We calculated the density of states near the Fermi level, mean nearest-neighbour distance and density for 11 crystals of space group P4/mmm, using BLYP in SIESTA, and collected the results in the table that follows. The mean atomic mass column is different from the others, since it comes straight from the formula rather than from any calculation.

```
crystal    DOS within 0.2 eV of the Fermi level (states/eV per atom)  mean nearest-neighbour distance (Å)  density (g/cm³)  mean atomic mass (u)
VIr                                                             1.19                               2.7054            13.97                121.58
La2ZnAg                                                         1.11                               3.3218             6.54                112.77
La2ZnPt                                                         0.95                               3.2490             8.30                134.57
Sc2PI3                                                          0.54                               2.8839             4.34                 83.60
ZrHfN2                                                          0.33                               2.3137             9.97                 74.43
Sr2ZrNbO6                                                       0.27                               2.2357             5.24                 45.54
Sr2TiNbO6                                                       0.24                               2.1867             5.16                 41.20
NbSnPb2O6                                                       0.23                               2.2371             7.98                 72.20
Sr2NbSnO6                                                       0.14                               2.2291             5.44                 48.29
Ca2NbBiO6                                                       0.12                               2.2617             4.99                 47.80
Sr2TaBiO6                                                       0.08                               2.2691             6.74                 66.12
```

The density of states near the Fermi level and the mean atomic mass go the same way on the whole, in that the higher the one, the higher the other, as a rule rather than without fail. The tendency does not hold for every pair. Sr2TiNbO6 has the higher density of states near the Fermi level (0.24 states/eV per atom against 0.08 states/eV per atom for Sr2TaBiO6), yet its mean atomic mass of 41.20 u is lower than that of Sr2TaBiO6, at 66.12 u. Another exception shows up when you put Sr2ZrNbO6 next to NbSnPb2O6. The density of states near the Fermi level of Sr2ZrNbO6 is higher, 0.27 states/eV per atom to 0.23 states/eV per atom, while its mean atomic mass is lower, 45.54 u to 72.20 u. If you run down the column, VIr has the highest density of states near the Fermi level at 1.19 states/eV per atom, and Sr2TaBiO6 has the lowest at 0.08 states/eV per atom. The 6 crystals that contain oxygen have a mean density of states near the Fermi level of 0.18 states/eV per atom, while the others average 0.82 states/eV per atom.